Here is a table of 11 crystals that contain sulfur with their density, shear modulus, volume per atom and formation energy, all calculated with PET-OMat-S+D3(BJ) in UPET 0.3.1.

| crystal | structure | density (g/cm³) | shear modulus (GPa) | volume per atom (Å³) | formation energy (eV/atom) |
|---|---|---|---|---|---|
| WMo3S8 | Cm | 5.754 | 36 | 17.511 | -0.9953 |
| MoSeS | P-3m1 | 6.165 | 34 | 18.582 | -0.8410 |
| LiGa2AgS4 | I-42m | 3.933 | 23 | 20.184 | -0.8404 |
| Al3Ga5S8 | P3m1 | 3.343 | 22 | 21.297 | -0.8019 |
| ZnCd3SeS3 | Pmm2 | 4.898 | 19 | 24.484 | -0.6819 |
| ZnHg2SeS2 | P3m1 | 6.816 | 18 | 24.754 | -0.3379 |
| PbBi6S10 | R-3m | 6.808 | 20 | 25.562 | -0.4905 |
| Zn4Te3S | Cm | 5.418 | 23 | 25.910 | -0.4619 |
| Sb2As2Te3SeS2 | P-1 | 5.781 | 18 | 26.406 | -0.1372 |
| Bi4Se3SCl4 | Pm | 6.364 | 14 | 27.107 | -0.8064 |
| Sb2S2IBr | Pmn2_1 | 5.178 | 12 | 27.498 | -0.5963 |

Looking at the shear modulus, the range runs from 12 GPa for Sb2S2IBr up to 36 GPa for WMo3S8. Crystals with a larger volume per atom tend to have a lower shear modulus, though this is a tendency rather than a strict rule. An example that does not fit is Zn4Te3S against ZnCd3SeS3: 25.910 Å³ against 24.484 Å³ in volume per atom, but 23 GPa against 19 GPa in shear modulus, so the shear modulus of Zn4Te3S is higher.